For 8 crystals of space group Imma, density of states near the Fermi level, volume per atom and density as calculated with PBEsol using GPAW.

```
crystal  DOS within 0.2 eV of the Fermi level (states/eV per atom)  volume per atom (Å³)  density (g/cm³)
WMo                                                           0.52                  15.5             15.0
CuAgHg                                                        0.31                  16.8             12.2
AlCuRu                                                        0.83                  12.8              8.3
LaVO3                                                         0.56                  11.8              6.7
MgCuAg                                                        0.39                  16.3              6.6
AlGaTe3                                                       0.29                  27.5              5.8
AlGaSe3                                                       0.21                  21.4              5.2
AlGaS3                                                        0.12                  18.0              3.6
```

On the whole, the higher the density of states near the Fermi level, the smaller the volume per atom. AlGaTe3 and AlGaS3 go against this. AlGaTe3 has the higher density of states near the Fermi level (0.29 states/eV per atom against 0.12 states/eV per atom) but a larger volume per atom (27.5 Å³ against 18.0 Å³).